Results for electron affinity, band gap and ionisation energy of sheets that contain iodine

The electron affinity, band gap and ionisation energy of 12 sheets that contain iodine have been calculated with LDA, using GPAW. The results are collected in the following table. The crystal structures had been relaxed with PBE+D3(BJ) before these calculations were made.

\begin{tabular}{lrrrr}
\hline
crystal & form & electron affinity (eV) & band gap (eV) & ionisation energy (eV) \\
\hline
TeI & 2 layers & 4.8 & 0.485 & 5.28 \\
NbI2O & single layer & 4.6 & 0.651 & 5.27 \\
BiSbSe2I2 & single layer & 4.5 & 1.442 & 5.94 \\
LiInI2Br2 & 2 layers & 5.2 & 1.451 & 6.63 \\
Sb2SeSI2 & single layer & 4.4 & 1.605 & 5.99 \\
MgHgI4 & 2 layers & 4.4 & 1.658 & 6.11 \\
BiSbI6 & 2 layers & 4.3 & 2.027 & 6.36 \\
SnPb3I8 & single layer & 4.1 & 2.087 & 6.23 \\
CdI2 & 4 layers & 4.0 & 2.285 & 6.32 \\
PbI2 & 2 layers & 3.9 & 2.318 & 6.20 \\
YBiI6 & single layer & 3.7 & 2.975 & 6.70 \\
MgI2 & single layer & 2.9 & 3.791 & 6.67 \\
\hline
\end{tabular}

Where the band gap is larger, the electron affinity is mostly smaller. This tendency is not followed by LiInI2Br2 and NbI2O. Although LiInI2Br2 has the larger band gap (1.451 eV, compared with 0.651 eV for NbI2O), its electron affinity of 5.2 eV is larger than the 4.6 eV of NbI2O. The band gap ranges from 0.485 eV for TeI to 3.791 eV for MgI2.